## Maximum atomic spin moment and Poisson's ratio of crystals that contain strontium

The table below lists maximum atomic spin moment and Poisson's ratio for 8 crystals that contain strontium, calculated with PBEsol in the unnamed plane-wave code.

```
crystal,max. spin moment of an atom (μB),Poisson's ratio
Sr3Ti2RuO9 (P-3m1),1.014,0.2631
Sr2TiRuO6 (Fm-3m),1.116,0.2740
Sr2MnInO5F (Pmmm),2.353,0.2777
Sr2MnPbO6 (P-3m1),2.370,0.2954
BaSrMn2O6 (Fm-3m),2.374,0.2374
SrMnF6 (Fm-3m),2.474,0.3339
BaSrMn2F12 (R-3m),2.476,0.3169
SrCoGe2O6 (C2/c),2.551,0.3241
```

Of all entries, SrMnF6 shows the highest Poisson's ratio (0.3339) and BaSrMn2O6 the lowest (0.2374). Broadly, a higher Poisson's ratio comes with a larger maximum atomic spin moment in this table, although the pattern is not strict. For Sr2TiRuO6 and BaSrMn2O6 the order is different: Sr2TiRuO6 has the higher Poisson's ratio (0.2740 versus 0.2374), while its maximum atomic spin moment (1.116 μB) is smaller than that of BaSrMn2O6 (2.374 μB). Sr2TiRuO6 and Sr2MnInO5F are almost equal in Poisson's ratio, at 0.2740 and 0.2777, but clearly apart in maximum atomic spin moment, at 1.116 μB and 2.353 μB.